## Calculated band gaps of crystals of two elements

We computed the band gaps of 10 crystals of two elements at the PBE+D3 level in VASP 6.6.1, and the table gathers the values. We used structures that had previously been relaxed with PBE+D3(BJ). The mean atomic mass needs no calculation beyond the formula of each crystal.

\begin{tabular}{lrr}
\hline
crystal & band gap (eV) & mean atomic mass (u) \\
\hline
GaTe (P6\_3/mmc) & 0.000 & 98.66 \\
InSe (R3m) & 0.315 & 96.90 \\
Sb2Se3 (Pnma) & 0.792 & 96.09 \\
GaTe (C2/m) & 0.757 & 98.66 \\
GeO2 (P-3m1) & 3.023 & 34.88 \\
Bi2Se (P-3m1) & 0.000 & 165.64 \\
GaS (P6\_3mc) & 1.545 & 50.89 \\
MgCl2 (CdI2 type) & 5.542 & 31.74 \\
GeSe2 (CdI2 type) & 0.000 & 76.86 \\
CaCl2 (CdI2 type) & 5.226 & 36.99 \\
\hline
\end{tabular}

Splitting the table, we find a mean band gap of 0.277 eV for the 4 crystals that contain selenium and of 2.682 eV for all others. Crystals with a higher mean atomic mass mostly show a smaller band gap, although not every pair need follow this. One departure concerns GaTe (C2/m) and GeSe2. With 98.66 u, GaTe (C2/m) has a higher mean atomic mass than GeSe2 with 76.86 u, but its band gap is larger: 0.757 eV compared with 0.000 eV.